The table below lists the minimum direct gap and effective hole mass of 13 crystals that contain magnesium, as calculated with r2SCAN in VASP. All structures were first relaxed with PBEsol, and the calculations were then performed on them. The mean atomic mass follows from the formula and is therefore not a calculated result. Some of these crystals exist only on paper, and calculations of this kind do not show whether all of them can be made.

| crystal | minimum direct gap (eV) | mean atomic mass (u) | hole mass (mₑ) |
|---|---|---|---|
| Mg2VBO6 (R3) | 3.4 | 21 | 2.62 |
| MgZnSn2O6 (R3) | 2.7 | 42 | 2.08 |
| MgSc2O4 (spinel) | 4.5 | 25 | 1.19 |
| MgZrHfPbO6 (I-4) | 3.7 | 60 | 0.90 |
| Mg5ZnO6 (Cmmm) | 4.7 | 24 | 0.84 |
| MgZn5O6 (R3) | 1.7 | 37 | 0.72 |
| MgGeN2 (R-3m) | 3.4 | 31 | 0.69 |
| MgCd3Se2S2 (Amm2) | 1.7 | 73 | 0.37 |
| MgCd3HgS5 (R3m) | 1.1 | 72 | 0.37 |
| MgCdTe2 (P-4m2) | 2.1 | 98 | 0.34 |
| MgSiAs2 (Pna2_1) | 2.0 | 51 | 0.33 |
| MgPb2Se2S (Cmc2_1) | 1.4 | 105 | 0.23 |
| MgHgTeSe (R3m) | 0.7 | 108 | 0.17 |

Mg5ZnO6 shows the largest minimum direct gap in the table (4.7 eV), while the smallest belongs to MgHgTeSe (0.7 eV). The minimum direct gap and the mean atomic mass tend to move in opposite directions: where the minimum direct gap is larger, the mean atomic mass is usually lower.

Compare MgZrHfPbO6 with MgZn5O6. The minimum direct gap is larger for MgZrHfPbO6 (3.7 eV, against 1.7 eV), while the mean atomic mass of MgZrHfPbO6 is higher (60 u, against 37 u). A mean minimum direct gap of 3.5 eV is found for the 6 crystals that contain oxygen, compared with 1.8 eV for the rest.